# Films that contain oxygen, calculated band gap and electron affinity

The table lists band gap and electron affinity for 10 films that contain oxygen, calculated with HSE03 in the unnamed code. Before these runs, each structure was relaxed with PBE.

| crystal | crystal structure | film | band gap (eV) | electron affinity (eV) |
|---|---|---|---|---|
| CaZn2CdO4(110) | – | 9 Å, Ca at the surface | 1.4 | 3.128 |
| SrZn2CdO4(110) | – | 9 Å, Sr at the surface | 0.9 | 1.972 |
| ZnAlInO4(11-20) | R3m | 8.2 Å | 2.9 | 3.958 |
| Ba2MnO3(001) | C2/c | 19.0 Å | 1.7 | 1.322 |
| SrTiO3(100) | I4/mcm | 5.6 Å | 4.4 | 1.895 |
| NaNbO3(10-11) | R-3 | 17.9 Å | 5.1 | 2.380 |
| V2Tl4O7(10-10) | P-3m1 | 15.8 Å | 3.4 | 2.777 |
| CO2(100) | P4_12_12 | 10.2 Å | 6.9 | 3.686 |
| ScTaO4(010) | C2/c | 16.2 Å | 4.9 | 2.621 |
| Sr2ZrSnO6(100) | P4/mbm | 11.6 Å | 3.5 | 3.338 |

The largest electron affinity belongs to ZnAlInO4(11-20) (3.958 eV), the smallest electron affinity to Ba2MnO3(001) (1.322 eV). Between band gap and electron affinity the table shows no evident link.